### Survey of point defects in crystals that contain strontium: maximum shift of a host atom and outward shift of the neighbours

The table lists the maximum shift of a host atom and outward shift of the neighbours of 17 point defects in crystals that contain strontium, all calculated with PET-OMat-S in UPET 0.3.1.

<table>
<tr><th>crystal</th><th>crystal structure</th><th>defect</th><th>max. shift of a host atom (Å)</th><th>mean outward shift of neighbours (Å)</th></tr>
<tr><td>SrZrPd2Sb2</td><td>R3m</td><td>Zr-on-Sb antisite (3-fold site), cell of 24 atoms</td><td>0.64</td><td>−0.201</td></tr>
<tr><td>Sr2GaSbO6</td><td>P4/mbm</td><td>Sr vacancy, cell of 39 atoms</td><td>0.16</td><td>0.118</td></tr>
<tr><td>Sr2As</td><td>I4/mmm</td><td>Sr vacancy (8-fold site), cell of 29 atoms</td><td>0.49</td><td>−0.128</td></tr>
<tr><td>SrMn2P2</td><td>P-3m1</td><td>Mn vacancy, cell of 29 atoms</td><td>0.14</td><td>0.080</td></tr>
<tr><td>SrGa2Au2</td><td>P4/nmm</td><td>Au vacancy (4-fold site), cell of 29 atoms</td><td>0.15</td><td>−0.079</td></tr>
<tr><td>Sr2AlGa3Au4</td><td>P-4m2</td><td>Ga-on-Au antisite (site 1 of 3), cell of 30 atoms</td><td>0.12</td><td>−0.003</td></tr>
<tr><td>SrAlGe</td><td>P-6m2</td><td>Al-on-Ge antisite, cell of 24 atoms</td><td>0.01</td><td>0.008</td></tr>
<tr><td>SrAl2</td><td>cubic Laves</td><td>Sr vacancy, cell of 23 atoms</td><td>0.26</td><td>−0.017</td></tr>
<tr><td>Sr2Si</td><td>Pnma</td><td>Sr vacancy (3-fold site), cell of 23 atoms</td><td>0.32</td><td>0.213</td></tr>
<tr><td>BaSrF4</td><td>P4/mmm</td><td>Ba-on-Sr antisite, cell of 24 atoms</td><td>0.09</td><td>0.090</td></tr>
<tr><td>Sr2TaAlO6</td><td>Fm-3m</td><td>Sr-on-Al antisite, cell of 40 atoms</td><td>0.69</td><td>0.210</td></tr>
<tr><td>SrAg2</td><td>Imma</td><td>Ag vacancy, cell of 23 atoms</td><td>0.13</td><td>0.014</td></tr>
<tr><td>Sr3P2O8</td><td>R-3m</td><td>Sr vacancy (10-fold site), cell of 51 atoms</td><td>0.42</td><td>0.107</td></tr>
<tr><td>BaSrAl8</td><td>C2/m</td><td>Al vacancy (site 3 of 3), cell of 29 atoms</td><td>0.16</td><td>−0.114</td></tr>
<tr><td>Sr4Bi3</td><td>I-43d</td><td>Sr vacancy, cell of 27 atoms</td><td>0.49</td><td>−0.041</td></tr>
<tr><td>SrSe</td><td>rock salt</td><td>Se vacancy, cell of 31 atoms</td><td>0.02</td><td>0.010</td></tr>
<tr><td>Sr2HfTiO6</td><td>I4/m</td><td>Hf-on-Ti antisite, cell of 40 atoms</td><td>0.12</td><td>0.069</td></tr>
</table>

Knowing the outward shift of the neighbours of a crystal here says little about its maximum shift of a host atom. For the outward shift of the neighbours, the mean is 0.126 Å over the 4 crystals that contain oxygen and −0.013 Å over all others.